# Computed density and lattice parameter a for crystals of the Cu3Au type

With LDA in VASP 6.6.1, the density and lattice parameter a were calculated for 13 crystals of the Cu3Au type, and the table collects the results.

```
crystal  density (g/cm³)  a (Å)
Ca3Mg                1.8   5.09
La3Ag                7.8   4.82
NaSc3                2.8   4.56
ScIn3                7.6   4.39
Sc3Al                3.3   4.32
Ti3Nb                6.0   4.03
LiAg3                9.0   3.93
ScPd3               10.1   3.91
AuTc3               14.2   3.85
TaRh3               14.5   3.82
Ni3Pt               13.6   3.56
TiCo3                8.9   3.49
HfH3                10.8   3.03
```

On the whole, the lattice parameter a falls as the density rises, though not in every case. An exception is La3Ag: its density is higher than that of Sc3Al (7.8 g/cm³ against 3.3 g/cm³), yet its lattice parameter a is larger (4.82 Å against 4.32 Å). No crystal in the table exceeds the lattice parameter a of Ca3Mg (5.09 Å), and none falls below that of HfH3 (3.03 Å).